Computed elastic constant C11, bulk modulus, volume per atom and Debye temperature for crystals of three elements

The table lists the elastic constant C11, bulk modulus, volume per atom and Debye temperature of 15 crystals of three elements, calculated with PBEsol in VASP.

```
crystal,structure,C11 (GPa),bulk modulus (GPa),volume per atom (Å³),elastic Debye temperature (K)
Rb2PdBr4,P4/mmm,21,10.9,36.33,129.1
LiGaS2,I-42d,67,47.3,19.70,331.4
Mg4GeSn,P4/mmm,88,47.8,23.43,359.7
GaIn4As5,R3m,97,57.3,27.15,248.3
Mg4Ta2S9,P-3c1,116,74.6,19.66,250.2
Ti3CoSi8,Pm-3m,130,107.4,16.10,382.6
CdSn3S4,Pm-3m,145,64.7,22.64,267.5
MgZn2S3,P-3m1,164,92.3,16.35,453.9
Sc2Ni3S2,R-3m,175,108.3,14.53,416.0
TiSnC2,P-4m2,267,149.0,14.43,427.2
Ti2NCl,P-3m1,280,138.1,12.50,554.4
GdY2N3,P-3m1,330,167.6,14.51,556.6
ReMoO6,P4mm,365,219.4,13.51,590.4
Zr3CN2,P-3m1,479,258.5,12.14,697.3
HfTa3B8,P6/mmm,621,305.8,9.20,669.4
```

Among these crystals, the bulk modulus of HfTa3B8 is highest, at 305.8 GPa. That of Rb2PdBr4 is lowest, at 10.9 GPa. In most cases, the elastic constant C11 is higher where the bulk modulus is higher. Compared with CdSn3S4, Mg4Ta2S9 has a higher bulk modulus, 74.6 GPa against 64.7 GPa, and nevertheless a lower elastic constant C11, 116 GPa against 145 GPa. Averaged over the 3 crystals that contain nitrogen, the bulk modulus is 188.1 GPa. The remaining crystals average 107.1 GPa.